Below are density and minimum optical phonon frequency for 9 crystals that contain yttrium. All values come from MACE-MPA-0 calculations run in MACE 0.3.16.

| crystal | structure | density (g/cm³) | min. optical phonon at Γ (cm⁻¹) |
|---|---|---|---|
| YTaNi2Sn2 | R3m | 8.81 | 89.5 |
| SrYCo4C4 | F222 | 6.61 | 77.9 |
| YScInN3 | Imm2 | 6.15 | 118.5 |
| La2YAl3O9 | Cmmm | 6.05 | −79.5 |
| LuYScAlO6 | R3 | 5.92 | 148.1 |
| LaYAl2O6 | Fm-3m | 5.86 | −224.7 |
| La2YScO6 | P4/mmm | 5.67 | −238.7 |
| LaYMgO4 | Aem2 | 5.59 | −137.4 |
| La2YSc3O9 | P4/mmm | 5.36 | −195.5 |

YTaNi2Sn2 and La2YSc3O9 mark the two ends of the range in density, with 8.81 g/cm³ and 5.36 g/cm³. In general, the density increases with the minimum optical phonon frequency, though not in every case. The trend does not always hold. LuYScAlO6 has a higher minimum optical phonon frequency than SrYCo4C4 (148.1 cm⁻¹ against 77.9 cm⁻¹), yet its density is lower: 5.92 g/cm³ compared with 6.61 g/cm³. The mean density is 5.74 g/cm³ among the 6 crystals that contain oxygen and 7.19 g/cm³ among the others.

In the table, a negative phonon frequency stands for an imaginary one. Such a mode shows that the structure is unstable as given.